Calculations with PBEsol in VASP supplied the Drude plasma energy and formation energy for the 9 crystals of three elements listed here.

| crystal | Drude plasma energy (eV) | formation energy (eV/atom) |
|---|---|---|
| AlWN2 (P3m1) | 3.455 | −0.731 |
| ZrVSi2 (P4/mmm) | 3.461 | −0.250 |
| HfAl2Ru3 (P-3m1) | 4.473 | −0.706 |
| CaSi2Ge2 (P-3m1) | 4.544 | −0.149 |
| SrCa2Hg3 (P-3m1) | 5.167 | −0.600 |
| CaAg2Ge2 (I4/mmm) | 5.489 | −0.346 |
| ZrNb2C3 (P-3m1) | 5.562 | −0.756 |
| TiTa2C3 (Immm) | 6.659 | −0.810 |
| InCuAg2 (I4/mmm) | 8.604 | 0.005 |

Of all the entries, InCuAg2 shows the highest formation energy and TiTa2C3 the lowest: 0.005 eV/atom against −0.810 eV/atom. Within this set, Drude plasma energy and formation energy vary without an evident link. A close match in Drude plasma energy does not guarantee a close match in formation energy. CaAg2Ge2 and ZrNb2C3 lie at 5.489 eV and 5.562 eV in the one, yet at −0.346 eV/atom and −0.756 eV/atom in the other.